# Crystals of space group R3m: effective electron mass and minimum direct gap

This table covers 17 crystals of space group R3m. The effective electron mass and minimum direct gap shown for each were calculated with PBE, with VASP as the code. The geometries come from an earlier relaxation with PBEsol.

```
crystal      electron mass (mₑ)  minimum direct gap (eV)
HfTiPb2O6                  1.23                      2.8
TiSnPb2O6                  0.94                      2.7
ZrSi2N4                    0.85                      2.2
Hf2NiPtGe2                 0.81                      1.3
ZrHfSn2O6                  0.40                      2.8
ZnPbTe2                    0.39                      1.5
YSc2In2N5                  0.37                      1.2
GaBP2                      0.32                      1.2
Sc2Cd3O6                   0.28                      1.0
Si7Ge                      0.27                      1.3
ZrHf2N4                    0.27                      0.9
Mg2Zn2CdS5                 0.20                      1.8
Zn5Se2S3                   0.15                      1.6
CuAgBr2                    0.14                      0.5
Zn2Cd3Se2S3                0.11                      1.2
AlInTeC                    0.09                      0.5
Si3Ge7                     0.04                      0.4
```

On the whole, the minimum direct gap goes up with the effective electron mass: where the effective electron mass is larger, the minimum direct gap is mostly larger too. The trend does not hold for YSc2In2N5 and Mg2Zn2CdS5. The effective electron mass is 0.37 mₑ for YSc2In2N5 and 0.20 mₑ for Mg2Zn2CdS5, while the minimum direct gap is 1.2 eV for YSc2In2N5, which is smaller than the 1.8 eV of Mg2Zn2CdS5. The 4 crystals that contain oxygen have a mean minimum direct gap of 2.3 eV, compared with 1.2 eV for the others.